Computed values for crystals of space group Pmmm: maximum zone-centre phonon frequency without LO shift and density

The table below covers 7 crystals of space group Pmmm. For each one it gives the maximum zone-centre phonon frequency without LO shift and density as I computed them with SevenNet-l3i5 in SevenNet 0.13.0.

| crystal | max. phonon at Γ, no LO shift (cm⁻¹) | density (g/cm³) |
|---|---|---|
| Pd2Pt2GeSn | 210.53 | 11.936 |
| Cd2Ge2TeS3 | 240.00 | 5.506 |
| InCuAgPt | 173.72 | 12.059 |
| Cd3Ni3Au2 | 195.31 | 11.569 |
| FeCoNi2 | 285.27 | 8.749 |
| Ti2AlCu | 352.94 | 5.110 |
| BaMgHfTiO6 | 795.62 | 6.090 |

I see a tendency for a higher density to come with a lower maximum zone-centre phonon frequency without LO shift, with a few entries that don't follow it. I'd point to Pd2Pt2GeSn and Cd3Ni3Au2 as one exception. The density is 11.936 g/cm³ for Pd2Pt2GeSn and 11.569 g/cm³ for Cd3Ni3Au2, while the maximum zone-centre phonon frequency without LO shift is 210.53 cm⁻¹ for Pd2Pt2GeSn and 195.31 cm⁻¹ for Cd3Ni3Au2, so the maximum zone-centre phonon frequency without LO shift of Pd2Pt2GeSn is higher despite its higher density. InCuAgPt has the highest density in the table at 12.059 g/cm³, and Ti2AlCu has the lowest density at 5.110 g/cm³.